Below we give the electron affinity and ionisation energy for 6 sheets that contain lead, as calculated with HSEsol in VASP 6.6.1. The geometries stem from an earlier relaxation at the PBEsol level.

```
crystal	electron affinity (eV)	ionisation energy (eV)
TiPbI3Cl3	4.795	7.06
Sc2PbTe4	4.398	5.72
PbBi2Te4	4.398	5.74
PbSb2Te4	4.318	5.42
PbCl2	4.041	7.95
PbI2	3.721	6.91
```

No systematic connection between ionisation energy and electron affinity appears in these data. Averaged over the 3 crystals that contain tellurium, the ionisation energy is 5.63 eV. The other crystals give a mean of 7.31 eV. PbCl2 has the highest ionisation energy in the table (7.95 eV), and PbSb2Te4 has the lowest ionisation energy (5.42 eV).